The table lists the density and mean nearest-neighbour distance of 19 crystals that contain boron, calculated with PBEsol in the unnamed code. Mean atomic masses come directly from the formulas, not from the calculations.

\begin{tabular}{lrrr}
\hline
crystal & mean atomic mass (u) & density (g/cm³) & mean nearest-neighbour distance (Å) \\
\hline
Pt2B (P4/mmm) & 133.7 & 17.36 & 2.318 \\
BaAl2B2O7 (R32) & 27.1 & 3.03 & 1.563 \\
TiMnB (Fmmm) & 37.9 & 6.29 & 2.222 \\
GaB6P7 (R3m) & 25.1 & 3.33 & 1.980 \\
InBP2 (P3m1) & 46.9 & 4.40 & 2.123 \\
AlGa2BAs2N2 (Pc) & 44.4 & 5.09 & 1.884 \\
ScBP2 (P-3m1) & 29.4 & 3.32 & 2.234 \\
Ge2BC2 (I4/mmm) & 36.0 & 5.02 & 1.657 \\
NiB (Pnma) & 34.8 & 7.34 & 1.946 \\
Pd2B (I4/mcm) & 74.5 & 10.75 & 2.314 \\
B4As3P (Cm) & 37.4 & 4.77 & 2.009 \\
In2BP3 (Imm2) & 55.6 & 4.64 & 2.174 \\
In2BSb2As (Imm2) & 93.1 & 5.94 & 2.392 \\
LaNi2B2C (I4/mmm) & 48.3 & 7.05 & 1.886 \\
In2B3Sb5 (R3m) & 87.1 & 6.25 & 2.384 \\
CeBC (I4mm) & 54.3 & 5.93 & 1.763 \\
LuAlB4 (Cmmm) & 40.9 & 7.05 & 1.950 \\
GaAg2BSe4 (I-4) & 76.5 & 5.94 & 2.249 \\
AlIn3B2Sb6 (C222) & 93.6 & 5.69 & 2.483 \\
\hline
\end{tabular}

Crystals with a larger mean nearest-neighbour distance mostly have a higher mean atomic mass as well. The tendency does not hold for ScBP2 and CeBC. With a mean nearest-neighbour distance of 2.234 Å against 1.763 Å, ScBP2 still has a mean atomic mass of 29.4 u, which is lower than the 54.3 u of CeBC. The mean nearest-neighbour distance is largest for AlIn3B2Sb6 and smallest for BaAl2B2O7, with values of 2.483 Å and 1.563 Å. With a mean nearest-neighbour distance of 2.318 Å for Pt2B and 2.314 Å for Pd2B, the two are close in mean nearest-neighbour distance, yet their mean atomic masses differ clearly: 133.7 u against 74.5 u.

Calculations of this kind do not show whether all of these crystals can be made. Some exist only on paper.